**Crystals of four elements: effective electron mass and minimum direct gap**

Effective electron mass and minimum direct gap, calculated with PBE+D3(BJ) in CP2K, for 6 crystals of four elements. Values are below. Relaxation was done separately, with LDA. Mean atomic mass is not a calculated result. It follows from the formula.

\begin{tabular}{lrrrr}
\hline
crystal & structure & mean atomic mass (u) & electron mass (mₑ) & minimum direct gap (eV) \\
\hline
La2AlGaO6 & R-3 & 47.1 & 0.920 & 4.445 \\
RbKH4N2 & Pm & 19.6 & 0.409 & 2.398 \\
Al3GaSbAs3 & Cm & 62.1 & 0.283 & 1.096 \\
AlGa2InO6 & R3 & 37.7 & 0.260 & 3.124 \\
NaAg2SbS4 & I-42m & 61.1 & 0.163 & 0.684 \\
AlIn3As3P & R3m & 78.4 & 0.037 & 0.429 \\
\hline
\end{tabular}

Sorting by minimum direct gap roughly sorts by effective electron mass too. A larger minimum direct gap mostly goes with a larger effective electron mass. One case that does not fit: AlGa2InO6 against RbKH4N2. The minimum direct gap of AlGa2InO6 is larger (3.124 eV against 2.398 eV). Its effective electron mass is smaller (0.260 mₑ against 0.409 mₑ).